### Formation energy, density and mean nearest-neighbour distance in a set of crystals of space group I4mm

Here are 13 crystals of space group I4mm. The columns show formation energy, density and mean nearest-neighbour distance. These are calculated values. The method is PBEsol, and the program is VASP 6.6.1. One column is not computed: the mean atomic mass. It is taken from the formula.

| crystal | mean atomic mass (u) | formation energy (eV/atom) | density (g/cm³) | mean nearest-neighbour distance (Å) |
|---|---|---|---|---|
| Ca3HfCrO7 | 38.6 | −2.8965 | 5.1 | 2.036 |
| RbKMnF4 | 36.5 | −2.5852 | 3.6 | 2.259 |
| BaSr2Sc2S6 | 54.1 | −2.0179 | 3.5 | 2.586 |
| YSc3InN5 | 40.9 | −1.5360 | 5.6 | 2.236 |
| Ti2Ta2VN5 | 57.9 | −1.4711 | 9.9 | 2.084 |
| CaCuPbO4 | 53.5 | −1.3843 | 7.4 | 2.024 |
| Ta4SeS3N4 | 79.6 | −0.9598 | 10.3 | 2.280 |
| SrPd2BiP | 108.1 | −0.6794 | 8.4 | 2.649 |
| La4Al12CuAgAu2 | 72.2 | −0.5675 | 5.9 | 2.629 |
| HfTiCu2Ge2 | 83.1 | −0.5283 | 9.2 | 2.555 |
| SmInRh2Bi | 136.0 | −0.3858 | 10.1 | 2.765 |
| Ba4Pd8Sb4PN3 | 98.0 | −0.3106 | 7.7 | 2.487 |
| Na4Zn4SiSe2C | 46.0 | −0.1787 | 4.0 | 2.489 |

SmInRh2Bi has the largest mean nearest-neighbour distance in the table, at 2.765 Å. CaCuPbO4 has the smallest, at 2.024 Å. A higher mean atomic mass mostly goes with a larger mean nearest-neighbour distance. The link is not strict. CaCuPbO4 and RbKMnF4 break this trend. CaCuPbO4 has the higher mean atomic mass of the two, 53.5 u against 36.5 u. Yet its mean nearest-neighbour distance is smaller: 2.024 Å against 2.259 Å. Ti2Ta2VN5 and Na4Zn4SiSe2C likewise go against the tendency. The mean atomic mass of Ti2Ta2VN5 is 57.9 u, and that of Na4Zn4SiSe2C is 46.0 u. The higher mean atomic mass belongs to Ti2Ta2VN5. Even so, Ti2Ta2VN5 has the smaller mean nearest-neighbour distance. Its value is 2.084 Å, compared with 2.489 Å for Na4Zn4SiSe2C. The mean atomic mass of BaSr2Sc2S6 is 54.1 u. The mean atomic mass of CaCuPbO4 is 53.5 u, nearly the same. The mean nearest-neighbour distance is 2.586 Å for BaSr2Sc2S6 and 2.024 Å for CaCuPbO4. A calculated result says nothing about synthesis. Some of these crystals have only been predicted.